### Crystals of the Cu3Au type and their calculated elastic constant C11, lattice parameter a and maximum zone-centre phonon frequency without LO shift

We used UPET with PET-MAD-S 1.6 to calculate the elastic constant C11, lattice parameter a and maximum zone-centre phonon frequency without LO shift of 11 crystals of the Cu3Au type, and the table summarizes what came out.

| crystal | C11 (GPa) | a (Å) | max. phonon at Γ, no LO shift (cm⁻¹) |
|---|---|---|---|
| AgSn3 | 58 | 4.6052 | 101.72 |
| YSn3 | 60 | 4.6993 | 142.13 |
| InAg3 | 88 | 4.1938 | 144.77 |
| TaAg3 | 121 | 4.0986 | 157.49 |
| HfIr3 | 428 | 3.9453 | 176.73 |
| YPt3 | 231 | 4.1067 | 187.83 |
| YAl3 | 139 | 4.2503 | 289.17 |
| Al3Ag | 151 | 4.0078 | 310.57 |
| TiAl3 | 167 | 3.9588 | 363.34 |
| Al3Cu | 170 | 3.8714 | 363.93 |
| Al3Rh | 203 | 3.8272 | 392.11 |

At one end of the range sits Al3Rh, whose maximum zone-centre phonon frequency without LO shift is 392.11 cm⁻¹, and at the other end sits AgSn3, with 101.72 cm⁻¹. On the whole, crystals with a higher maximum zone-centre phonon frequency without LO shift tend to have a smaller lattice parameter a, although the trend is not without exceptions. YAl3 and TaAg3 go against this tendency: with a maximum zone-centre phonon frequency without LO shift of 289.17 cm⁻¹, YAl3 exceeds TaAg3 (157.49 cm⁻¹) in this respect, yet its lattice parameter a, 4.2503 Å, is larger than that of TaAg3, 4.0986 Å. For the 5 crystals that contain aluminium, the mean maximum zone-centre phonon frequency without LO shift comes to 343.82 cm⁻¹, and for the rest it comes to 151.78 cm⁻¹.